Calculated elastic constant C12, elastic constant C11, mean nearest-neighbour distance and density of states at the Fermi level for 6 crystals with the rock-salt structure are tabulated here. Method: LDA, program: VASP.

```
crystal  C12 (GPa)  C11 (GPa)  mean nearest-neighbour distance (Å)  DOS at the Fermi level (states/eV per atom)
VC          148.49     741.53                                2.047                                          0.5
ZrC         109.46     521.97                                2.324                                          0.1
VB           81.41     618.98                                2.107                                          0.3
TiC         127.06     587.40                                2.133                                          0.2
TaC         136.17     805.21                                2.212                                          0.3
VSi          57.35     356.99                                2.400                                          1.0
```

Of all entries, VSi has the largest mean nearest-neighbour distance at 2.400 Å, while VC has the smallest at 2.047 Å. Where the elastic constant C11 is higher, the mean nearest-neighbour distance is smaller in most cases. TaC and VB run against this: TaC has the higher elastic constant C11 (805.21 GPa against 618.98 GPa), yet its mean nearest-neighbour distance is larger, 2.212 Å against 2.107 Å.